The table lists density, mean nearest-neighbour distance and formation energy for 12 crystals that contain aluminium, calculated with PET-OMAD-S in UPET 0.3.1. The mean atomic mass is fixed by the formula and is not a result of the runs.

| crystal | structure | density (g/cm³) | mean nearest-neighbour distance (Å) | formation energy (eV/atom) | mean atomic mass (u) |
|---|---|---|---|---|---|
| AlPb | R-3m | 7.91 | 3.208 | 0.28 | 117.1 |
| Y4AlPd4Bi | P4/m | 7.93 | 2.818 | −0.88 | 101.7 |
| TiAl | CsCl type | 3.97 | 2.729 | −0.31 | 37.4 |
| TaNbAl6 | C2/m | 5.79 | 2.703 | −0.36 | 54.5 |
| AlCuPt | Imma | 11.94 | 2.485 | −0.43 | 95.2 |
| AlInAsP | Pm | 4.28 | 2.450 | −0.33 | 61.9 |
| AlGa2In3P6 | C222 | 4.25 | 2.417 | −0.31 | 58.1 |
| Al5AsP4 | Cm | 2.65 | 2.375 | −0.54 | 33.4 |
| AlGa2BP4 | Pm | 3.51 | 2.167 | −0.31 | 37.6 |
| Al2B3As5 | R3m | 4.47 | 2.147 | 0.03 | 46.1 |
| AlIn5N6 | P31m | 6.52 | 2.045 | −0.25 | 57.1 |
| AlInAs2N4 | P3m1 | 5.34 | 2.004 | 0.19 | 43.5 |

Mean atomic mass tends to be higher where density is higher. Compare TaNbAl6 and AlInAsP. TaNbAl6 has a higher density (5.79 g/cm³ vs 4.28 g/cm³), but its mean atomic mass is lower: 54.5 u vs 61.9 u. Although its atoms are heavier, AlInAsP is less dense than TaNbAl6. The reason is its larger volume per atom, 24.037 Å³ against 15.616 Å³. AlInAs2N4 and AlGa2In3P6 give another counterexample. The density of AlInAs2N4, 5.34 g/cm³, is higher than the 4.25 g/cm³ of AlGa2In3P6, while the mean atomic mass of AlInAs2N4, 43.5 u, is lower than the 58.1 u of AlGa2In3P6. The volume per atom is 22.704 Å³ for AlGa2In3P6 and 13.512 Å³ for AlInAs2N4. This outweighs the heavier atoms of AlGa2In3P6, so AlGa2In3P6 is the less dense of the two. The highest density belongs to AlCuPt (11.94 g/cm³), the lowest density to Al5AsP4 (2.65 g/cm³).